## Values of work function and surface energy in films that contain ruthenium

For 9 films that contain ruthenium, the work function and surface energy given below were calculated with PBE using GPAW.

```
crystal,crystal structure,film,work function (eV),surface energy (J/m²)
Sr2RuMoO6(100),I4/m,5.6 Å,4.19,0.8
IrRuSi4(11-20),R-3m,8.0 Å,4.78,1.2
PtRuSiGe(001),P2_1,9.9 Å,4.37,1.5
RuMoN2(11-20),P6_3/mmc,5.8 Å,4.35,1.6
RuGe(001),P2_13,12.2 Å,4.55,1.6
RuO2(001),rutile,4.7 Å,4.50,1.9
RuSi(001),P2_13,16.6 Å,4.68,2.1
TiNbRu2(110),Heusler,8.9 Å,4.43,2.1
ZrRuN2(11-20),R-3m,8.3 Å,3.94,2.8
```

The work function ranges from 3.94 eV for ZrRuN2(11-20) to 4.78 eV for IrRuSi4(11-20). No consistent trend connects the surface energy with the work function in this table. The 3 crystals that contain silicon have a mean work function of 4.61 eV. For the others, the mean is 4.33 eV.